### Formation energy and volume per atom of crystals of space group Cmmm

Calculated values, PBE in VASP: formation energy and volume per atom for 13 crystals of space group Cmmm, one row per crystal. I took the mean atomic mass from the formula, not from the calculations.

```
crystal	formation energy (eV/atom)	volume per atom (Å³)	mean atomic mass (u)
Dy7Er4Mn4Pb9	-0.24	25.71	162.13
Pb4Te3S	-0.23	31.28	155.46
Pr11Mn4Hg9	-0.21	26.67	148.96
Er3Mn4Co5Pb6	0.24	20.48	125.52
SmNiGe3	-0.60	18.69	85.39
La3Cr2Ga7	-0.34	22.10	84.07
HfV2MoSe8	-0.60	22.67	84.01
Tb3Fe2Si7	-0.62	16.89	65.42
HfNbCo4Si4	-0.66	13.10	61.95
CoPtRuSi6	-0.40	14.73	58.18
TiWO4	-2.42	11.09	49.28
ZrTi3S8	-1.22	20.71	40.94
TaV4RuO12	-2.27	10.44	37.65
```

Where the mean atomic mass is higher, the formation energy is usually higher too. The rule is not strict. One exception is Dy7Er4Mn4Pb9: its mean atomic mass is higher than that of Er3Mn4Co5Pb6 (162.13 u against 125.52 u), yet its formation energy is lower (−0.24 eV/atom against 0.24 eV/atom). I split the table: the 3 crystals that contain manganese average −0.07 eV/atom in formation energy, the remaining ones −0.94 eV/atom.

I expect the PBE volumes to be slightly too large and the densities slightly too low.